Calculated maximum zone-centre phonon frequency without LO shift, Young's modulus and longitudinal speed of sound for crystals of space group Cmc2_1

The table holds calculated maximum zone-centre phonon frequency without LO shift, Young's modulus and longitudinal speed of sound for 6 crystals of space group Cmc2_1. All runs used PBEsol in the unnamed plane-wave code.

| crystal | max. phonon at Γ, no LO shift (cm⁻¹) | Young's modulus (GPa) | longitudinal speed of sound (km/s) |
|---|---|---|---|
| Ag2SnSeS2 | 346.73 | 38 | 3.740 |
| Ag2GeTe3 | 227.80 | 39 | 3.301 |
| Ag2SiTe3 | 359.69 | 42 | 3.449 |
| Sr2MgSb2 | 253.48 | 49 | 3.651 |
| Ge2As2O | 626.81 | 50 | 3.363 |
| MoP2 | 530.24 | 329 | 7.818 |

For maximum zone-centre phonon frequency without LO shift, the range runs from 227.80 cm⁻¹ for Ag2GeTe3 up to 626.81 cm⁻¹ for Ge2As2O. The maximum zone-centre phonon frequency without LO shift and the Young's modulus tend to rise together in this table. Compare Ag2SnSeS2 with Ag2GeTe3: Ag2SnSeS2 has the higher maximum zone-centre phonon frequency without LO shift (346.73 cm⁻¹ versus 227.80 cm⁻¹), but a Young's modulus (38 GPa) that is lower than that of Ag2GeTe3 (39 GPa). Mean maximum zone-centre phonon frequency without LO shift: 311.41 cm⁻¹ for the 3 crystals that contain silver, 470.18 cm⁻¹ for all others.